Summary of minimum direct gap, electron affinity and ionisation energy for films that contain oxygen

Listed below are 8 films that contain oxygen together with their minimum direct gap, electron affinity and ionisation energy. These values were obtained from r2SCANh calculations in the unnamed code. Structural relaxation was carried out in advance with PBEsol, not with the method used for the values reported here.

```json
[
  {"crystal": "Mg3ZnO4(110)", "crystal structure": "P4/mmm", "film": "10.6 Å", "minimum direct gap (eV)": 4.4, "electron affinity (eV)": 1.57, "ionisation energy (eV)": 5.49},
  {"crystal": "La3YO6(11-20)", "crystal structure": "P3m1", "film": "3.8 Å", "minimum direct gap (eV)": 4.0, "electron affinity (eV)": 0.90, "ionisation energy (eV)": 4.80},
  {"crystal": "VTlO3(010)", "crystal structure": "Pbcm", "film": "21.9 Å", "minimum direct gap (eV)": 3.7, "electron affinity (eV)": 4.03, "ionisation energy (eV)": 7.71},
  {"crystal": "HfCdO3(11-20)", "crystal structure": "R3c", "film": "5.5 Å", "minimum direct gap (eV)": 3.4, "electron affinity (eV)": 3.29, "ionisation energy (eV)": 6.67},
  {"crystal": "GaInO3(100)", "crystal structure": "C2/m", "film": "19.1 Å", "minimum direct gap (eV)": 3.3, "electron affinity (eV)": 4.27, "ionisation energy (eV)": 7.52},
  {"crystal": "HfSiO4(010)", "crystal structure": "Cmmm", "film": "9.8 Å", "minimum direct gap (eV)": 2.5, "electron affinity (eV)": 5.22, "ionisation energy (eV)": 7.68},
  {"crystal": "Cs2CuAuO2(010)", "crystal structure": "C2/m", "film": "11.6 Å", "minimum direct gap (eV)": 1.8, "electron affinity (eV)": 0.93, "ionisation energy (eV)": 2.71},
  {"crystal": "InCuO2(11-20)", "crystal structure": "R-3m", "film": "6.6 Å", "minimum direct gap (eV)": 1.3, "electron affinity (eV)": 3.82, "ionisation energy (eV)": 5.09}
]
```

The largest electron affinity in the table belongs to HfSiO4(010) (5.22 eV). The smallest belongs to La3YO6(11-20) (0.90 eV). The data indicate that ionisation energy and electron affinity tend to increase together. A higher ionisation energy is mostly accompanied by a larger electron affinity. The tendency is not followed by Mg3ZnO4(110) and InCuO2(11-20). Here Mg3ZnO4(110) has the higher ionisation energy, 5.49 eV compared with 5.09 eV, while its electron affinity of 1.57 eV is smaller than the value of 3.82 eV for InCuO2(11-20).